Debye temperature and bulk modulus of crystals that contain lutetium

Below are 11 crystals that contain lutetium with their Debye temperature and bulk modulus. All values were calculated with PET-OMAD-S using UPET.

```
crystal,elastic Debye temperature (K),bulk modulus (GPa)
RbLuTe2 (R-3m),159.47,28.45
RbLuSe2 (R-3m),219.01,37.36
RbLuS2 (R-3m),233.83,41.99
LuYTl6 (P4/mmm),129.37,50.84
LuZn (CsCl type),236.01,73.64
LuPd2Pb (Heusler),171.70,105.74
Lu2VAsO8 (I-4m2),405.97,109.14
LuZnAlC2 (P-4m2),442.24,134.11
LuZrRu2 (Heusler),315.79,159.85
Lu3ZrN4 (Pm-3m),539.10,215.70
LuZr2B6 (R-3m),766.43,229.36
```

The highest Debye temperature belongs to LuZr2B6 and the lowest Debye temperature to LuYTl6. Where the Debye temperature is higher, the bulk modulus is mostly higher too.

RbLuSe2 and LuYTl6 run against this: RbLuSe2 has the higher Debye temperature (219.01 K against 129.37 K), yet its bulk modulus is lower, 37.36 GPa against 50.84 GPa. Crystals that contain zirconium (3 in the table) average 540.44 K in Debye temperature, and the rest 249.70 K.